So what's in the table: 13 crystals that contain oxygen, with net spin moment per atom, band gap and formation energy for each, worked out using LDA in Quantum ESPRESSO.

```
crystal            structure  net moment per atom (μB)  band gap (eV)  formation energy (eV/atom)
Mn2MoSnO7                 Cm                      0.91            0.3                       -1.77
Ba2LaFe3O9             P-3m1                      0.64            0.0                       -2.50
La2MnCoO6              Fm-3m                      0.40            0.0                       -2.82
La2MnRuO6              Fm-3m                      0.39            0.0                       -2.65
Li2InFeO4              I-4m2                      0.37            0.0                       -1.87
TaNbV2O8                  Pm                      0.28            0.0                       -2.91
Sr2RuPbO6               I4/m                      0.22            0.0                       -2.08
VAuC2O6                  R-3                      0.20            0.0                       -1.44
SrRuO3      cubic perovskite                      0.16            0.0                       -2.15
Mg2VO4                spinel                      0.14            0.0                       -2.86
La2TiVO6               Fm-3m                      0.10            0.0                       -3.46
VIrRu2O8                  Pm                      0.03            0.0                       -1.67
Li2FeNi3O8              R-3m                      0.01            0.0                       -1.55
```

The highest formation energy in the table belongs to VAuC2O6, at -1.44 eV/atom, and the lowest to La2TiVO6, at -3.46 eV/atom. If you try to line up formation energy against band gap here, no pattern really shows up. Averaged over the 4 crystals that contain lanthanum, formation energy comes to -2.86 eV/atom. For all the others it's -2.03 eV/atom.